**Point defects in crystals that contain cadmium: change in volume per atom and distance to the site's neighbours**

This table contains 11 point defects in crystals that contain cadmium with their change in volume per atom and distance to the site's neighbours, calculated with PBE in Quantum ESPRESSO.

| crystal | crystal structure | defect | change in volume (%) | mean distance to neighbours (Å) |
|---|---|---|---|---|
| Cd3Hg2Te5 | I-4m2 | 20% As | -4.7 | 2.6729 |
| MgCd | P3m1 | 16.7% Li | -1.5 | 3.1122 |
| Zn2CdO3 | P3m1 | 16.7% N | -0.6 | 2.0125 |
| Cd4Te3Se | P3m1 | 16.7% Sb | -0.5 | 2.8717 |
| Zn5CdO6 | P3m1 | Al-doped, cell of 36 atoms | -0.5 | 1.8224 |
| ZnCdO2 | P3m1 | 12.5% N | -0.4 | 2.0602 |
| Zn3Cd2O5 | R3m | Mg-doped, cell of 30 atoms | -0.1 | 2.0205 |
| Cd4Se3S | Pm-3m | 12.5% In | 0.8 | 2.8334 |
| Cd | hcp | Sn-doped, +2% biaxial strain in the (0001) plane, cell of 36 atoms | 1.5 | 3.1887 |
| CdF2 | fluorite | Sb-doped, cell of 24 atoms | 3.5 | 2.3344 |
| Mg2ZnCdO4 | P4mm | Sb-doped, cell of 32 atoms | 4.2 | 2.3327 |

Change in volume per atom and distance to the site's neighbours show no clear relation in this table. The largest value of change in volume per atom belongs to Sb-doped Mg2ZnCdO4 (4.2 %), the smallest to Cd3Hg2Te5 with 20% As (-4.7 %).